Listed below are 6 crystals that contain zinc with their density of states at the Fermi level and Fermi velocity, as calculated with PBE in FLEUR MaX-R8.1. The geometries used here came from an earlier relaxation with PBEsol.

```
crystal             DOS at the Fermi level (states/eV per atom)  mean Fermi velocity (×10⁵ m/s)
ZnCuO2 (P4/mmm)                                             0.4                             4.7
Ti3Zn (Cu3Au type)                                          1.0                             2.0
ZnFeO2 (P4/mmm)                                             0.6                             2.1
Zn2PI (P-6m2)                                               0.2                             5.3
Zn2AsI (P-6m2)                                              0.2                             5.8
Zn2SbI (P-6m2)                                              0.3                             6.9
```

No crystal in the table exceeded Zn2SbI in Fermi velocity, which came to 6.9 ×10⁵ m/s, and none fell below Ti3Zn, at 2.0 ×10⁵ m/s. Crystals with a higher density of states at the Fermi level tended to have a lower Fermi velocity. An exception was Zn2SbI: its density of states at the Fermi level of 0.3 states/eV per atom was higher than the 0.2 states/eV per atom of Zn2PI, yet its Fermi velocity, 6.9 ×10⁵ m/s, was higher than that of Zn2PI, 5.3 ×10⁵ m/s.